We calculate the volume per atom, density and formation energy of 20 crystals that contain zirconium with r2SCAN, using the unnamed code, and collect the results in the table below. The column for the mean atomic mass follows from each formula and needs no calculation.

| crystal | structure | mean atomic mass (u) | volume per atom (Å³) | density (g/cm³) | formation energy (eV/atom) |
|---|---|---|---|---|---|
| Mg4ZrGeO8 | I-4 | 27.79 | 12.94 | 3.6 | -2.7802 |
| Zr2HfSi3O12 | P2 | 35.40 | 15.52 | 3.8 | -3.2093 |
| ZrAl3 | I4/mmm | 43.04 | 17.23 | 4.1 | -0.5329 |
| Sr3ZrNb2O9 | P-3m1 | 45.59 | 13.51 | 5.6 | -3.2313 |
| Zr4Al3Ga | Pmmm | 64.45 | 19.07 | 5.6 | -0.5092 |
| ScZrN2 | Pmmn | 41.05 | 11.70 | 5.8 | -2.1088 |
| ZrCdO3 | cubic perovskite | 50.33 | 13.79 | 6.1 | -2.3682 |
| BaSrZrSnO6 | I4/mmm | 53.09 | 14.17 | 6.2 | -3.0209 |
| BaLaZr2O6 | Fm-3m | 55.47 | 14.61 | 6.3 | -3.4627 |
| Zr2NbO6 | Immm | 41.26 | 10.75 | 6.4 | -3.2841 |
| Zr2SiN3 | P-3m1 | 42.09 | 10.57 | 6.6 | -1.1458 |
| ZrVN2 | Pmm2 | 42.55 | 10.53 | 6.7 | -1.2771 |
| Ba3Zr2PbO9 | P-3m1 | 63.04 | 15.13 | 6.9 | -3.0447 |
| ZrHfTiAlN | Pmma | 71.71 | 16.01 | 7.4 | -1.0651 |
| ZrNi6Si3Ge3 | P-6m2 | 57.35 | 12.73 | 7.5 | -0.4030 |
| Lu3ZrP4 | Pm-3m | 92.50 | 20.17 | 7.6 | -1.7433 |
| ZrHfTi2N2 | Amm2 | 65.58 | 13.99 | 7.8 | -1.3986 |
| ZrCu2 | Cmcm | 72.77 | 15.48 | 7.8 | -0.0394 |
| Zr2PdSb3 | P-4m2 | 109.02 | 22.54 | 8.0 | -0.6727 |
| ZrTaW | Imma | 152.00 | 19.00 | 13.3 | 0.3187 |

The mean atomic mass and the volume per atom tend to move together: where the mean atomic mass is higher, the volume per atom is usually larger too. A case that does not fit is the comparison of ZrNi6Si3Ge3 (mean atomic mass 57.35 u, volume per atom 12.73 Å³) with Zr2HfSi3O12 (mean atomic mass 35.40 u, volume per atom 15.52 Å³), where the higher mean atomic mass is accompanied by a smaller volume per atom. A further exception appears for ZrHfTi2N2 and ZrAl3. Although ZrHfTi2N2 has the higher mean atomic mass, with 65.58 u against 43.04 u for ZrAl3, the calculation gives ZrHfTi2N2 a volume per atom of 13.99 Å³, which is smaller than the 17.23 Å³ of ZrAl3. The mean volume per atom is 12.56 Å³ among the 5 crystals that contain nitrogen and 15.78 Å³ among the others.

We do not establish here that all of these crystals can be made. Some of them exist only on paper.